### Calculated values of outward shift of the neighbours and maximum shift of a host atom for point defects in crystals that contain bismuth

For 6 point defects in crystals that contain bismuth, the outward shift of the neighbours and maximum shift of a host atom were calculated with LDA, using GPAW, and are given in the following table.

```
crystal     crystal structure                                                    defect  mean outward shift of neighbours (Å)  max. shift of a host atom (Å)
Al2BiSb                 P-4m2                              Bi vacancy, cell of 31 atoms                                 -0.59                            0.8
Sr4Bi3                  I-43d                              Bi vacancy, cell of 27 atoms                                  0.20                            0.3
LuPtBi           half-Heusler                       Bi-on-Pt antisite, cell of 24 atoms                                  0.21                            0.3
Bi3SbSe6                    –         Se vacancy (site 2 of 6), sheet, cell of 19 atoms                                 -0.05                            0.2
BiSb3Te6                    –  Sb-on-Te antisite (site 5 of 6), sheet, cell of 20 atoms                                 -0.10                            0.1
Ba2AgAuBi2              P-6m2               Bi vacancy (next to 3 Ag), cell of 23 atoms                                 -0.05                            0.1
```

Within this table, the maximum shift of a host atom and the outward shift of the neighbours show no clear relation. With respect to the outward shift of the neighbours, the extremes are the Bi-on-Pt antisite in LuPtBi at 0.21 Å and the Bi vacancy in Al2BiSb at -0.59 Å.